For 6 point defects in crystals that contain copper, the table gives the density of states near the Fermi level and substitution energy. These are calculated values, obtained with PBEsol in GPAW 26.7.0.

| crystal | crystal structure | defect | DOS within 0.4 eV of the Fermi level (states/eV per atom) | substitution energy (eV) |
|---|---|---|---|---|
| Al5Cu | P-3m1 | Ag-doped, cell of 24 atoms | 0.40 | 0.178 |
| CaCuSb | P6_3/mmc | Se-doped, cell of 24 atoms | 0.35 | −0.178 |
| MgCuAs | P4/nmm | C-doped, cell of 24 atoms | 0.15 | 3.196 |
| Al4CuRu | R-3m | Cd-doped, cell of 24 atoms | 0.40 | 0.862 |
| CuSe2 | Pnnm | Cd-doped, cell of 24 atoms | 0.43 | −0.359 |
| ZnCu | CsCl type | Hf-doped, cell of 32 atoms | 0.33 | 0.822 |

Looking down the table, you will see that a lower density of states near the Fermi level mostly comes with a higher substitution energy, although not in every case. Cd-doped Al4CuRu runs against this trend. Its substitution energy is higher than that of Se-doped CaCuSb (0.862 eV against −0.178 eV), yet its density of states near the Fermi level is higher (0.40 states/eV per atom against 0.35 states/eV per atom).

These are neutral defects. Any atom added or removed is taken from or given to the pure element.